Table of transverse speed of sound, bulk modulus and longitudinal speed of sound, crystals of space group Pmn2_1

All values below are calculated results, not measurements: transverse speed of sound, bulk modulus and longitudinal speed of sound of 6 crystals of space group Pmn2_1, obtained with PET-OMat-S using UPET.

<table>
<tr><th>crystal</th><th>transverse speed of sound (km/s)</th><th>bulk modulus (GPa)</th><th>longitudinal speed of sound (km/s)</th></tr>
<tr><td>NiIrSi2</td><td>2.971</td><td>185.6</td><td>5.6</td></tr>
<tr><td>TaVCN</td><td>4.278</td><td>300.9</td><td>7.3</td></tr>
<tr><td>Al2NiPt</td><td>2.317</td><td>147.4</td><td>4.8</td></tr>
<tr><td>MnFeB2</td><td>4.793</td><td>243.0</td><td>8.2</td></tr>
<tr><td>ScTaGa2</td><td>2.643</td><td>114.3</td><td>4.8</td></tr>
<tr><td>TiCoGe2</td><td>2.417</td><td>133.2</td><td>5.1</td></tr>
</table>

The highest transverse speed of sound in the table belongs to MnFeB2 (4.793 km/s), the lowest to Al2NiPt (2.317 km/s). In most cases, the crystal with the higher longitudinal speed of sound also has the higher transverse speed of sound. Compare TiCoGe2 with ScTaGa2: longitudinal speed of sound 5.1 km/s against 4.8 km/s, so TiCoGe2 has the higher longitudinal speed of sound. Its transverse speed of sound, 2.417 km/s, is still lower than the 2.643 km/s of ScTaGa2.